Sheets that contain sulfur: calculated ionisation energy, electron affinity and band gap

Listed below are 6 sheets that contain sulfur with their ionisation energy, electron affinity and band gap, all calculated with rev-vdW-DF2 using VASP 6.6.1. The crystal structures had been relaxed beforehand with a different method, r2SCAN+D3(BJ).

```
crystal	form	ionisation energy (eV)	electron affinity (eV)	band gap (eV)
In2SeS	2 layers	5.9	4.76	1.148
HfSn3S8	2 layers	6.8	5.97	0.779
HfPtS4	2 layers	6.3	5.42	0.888
GeSn3S8	2 layers	6.8	5.63	1.135
ZrHfS4	3 layers	6.6	5.46	1.100
ZrHfTiS6	2 layers	6.4	5.71	0.675
```

- A larger electron affinity mostly goes with a smaller band gap in this table.
- An exception appears when GeSn3S8 is compared with HfPtS4. With an electron affinity of 5.63 eV against 5.42 eV, GeSn3S8 has the larger electron affinity, while its band gap (1.135 eV) is larger than that of HfPtS4 (0.888 eV).
- The values of band gap span from 1.148 eV for In2SeS down to 0.675 eV for ZrHfTiS6.